## Results for crystals of three elements: minimum direct gaps

We calculated minimum direct gaps for 17 crystals of three elements with PBE in ABINIT 10.8.3, and the results are collected in the table below. Unlike the other columns, mean atomic mass follows from the chemical formula alone.

```
crystal   structure  mean atomic mass (u)  minimum direct gap (eV)
AlIn3N4        Pmm2                  53.4                     0.20
Ge2PbTe3      P-3m1                 122.5                     0.58
GaIn3P4       P-43m                  67.3                     0.61
SrSc2Si2       P4mm                  46.7                     0.67
Ga4B3P7          Cm                  37.7                     0.73
Ba2In2O5       Ima2                  64.9                     0.93
Mg3BiH3       Pm-3m                  40.7                     1.36
Mg5HgO6        C2/m                  34.8                     1.49
Sr2BrN         R-3m                  67.3                     1.98
SrCuF3         P2/m                  41.6                     2.44
TaNbO5       Pmc2_1                  50.6                     2.73
Li5NbO5        C2/m                  18.9                     3.22
SnSiO4          I-4                  35.1                     3.40
Al3GaO6          Cm                  24.7                     3.96
Sc2Si2O7       C2/m                  23.5                     4.49
LiAlO2     P4_12_12                  16.5                     4.66
SrMgCl4      Cmc2_1                  42.3                     4.95
```

In most cases a higher mean atomic mass goes along with a smaller minimum direct gap. Compare TaNbO5 with Ga4B3P7: TaNbO5 has the higher mean atomic mass, 50.6 u against 37.7 u, and still its minimum direct gap is larger, 2.73 eV against 0.73 eV. The same kind of exception shows up for SrMgCl4 and Mg5HgO6. Although SrMgCl4 has the higher mean atomic mass of the two (42.3 u vs. 34.8 u), its minimum direct gap of 4.95 eV is larger than the 1.49 eV of Mg5HgO6. Mg5HgO6 and SnSiO4 have nearly the same mean atomic mass (34.8 u and 35.1 u), but their values for minimum direct gap differ clearly: 1.49 eV against 3.40 eV.